Calculated volume per atom, elastic constant C12, elastic constant C11 and Debye temperature for crystals that contain calcium

The table below gives the volume per atom, elastic constant C12, elastic constant C11 and Debye temperature for 15 crystals that contain calcium. All numbers come from rigid-ion Morse calculations run in LAMMPS 22 Jul 2025.

```
crystal               volume per atom (Å³)  C12 (GPa)  C11 (GPa)  elastic Debye temperature (K)
Ca3MgO4 (P4/mmm)                    12.791        110        211                            645
BaCaTi2O6 (Fm-3m)                   12.156        127        252                            626
BaCaZr2O6 (Fm-3m)                   14.420         74        400                            600
Ca3ZnO4 (Pm-3m)                     12.810         53        270                            591
Ca4ZnO5 (I4/mmm)                    12.899        106        205                            590
CaZn3O4 (R-3m)                      10.111        113        264                            577
SrCaSn2O6 (P4/mmm)                  13.203         87        300                            559
CaMgFe4O8 (R3m)                     10.958        126        269                            550
Ca3TiCoO6 (R-3c)                    12.194         93        180                            542
BaCaSn2O6 (Fm-3m)                   13.524         90        287                            535
BaCaSn2O6 (P4/mmm)                  13.484         97        283                            525
Ba4CaSn5O15 (P4/mmm)                13.821         97        273                            502
CaSnO3 (R-3)                        13.373        111        247                            496
SrCaO2 (R-3m)                       15.201         54        159                            462
BaCaTiO4 (I4mm)                     13.956         77        172                            416
```

When the elastic constant C12 is higher, the volume per atom is usually smaller. The trend does not hold for Ba4CaSn5O15 and Ca3ZnO4. Ba4CaSn5O15 has an elastic constant C12 of 97 GPa, while Ca3ZnO4 has 53 GPa. However, Ba4CaSn5O15 has a volume per atom of 13.821 Å³, which is larger than the 12.810 Å³ of Ca3ZnO4. In elastic constant C12, CaZn3O4 and CaSnO3 are very close, at 113 GPa and 111 GPa. In volume per atom, they are far apart, at 10.111 Å³ and 13.373 Å³.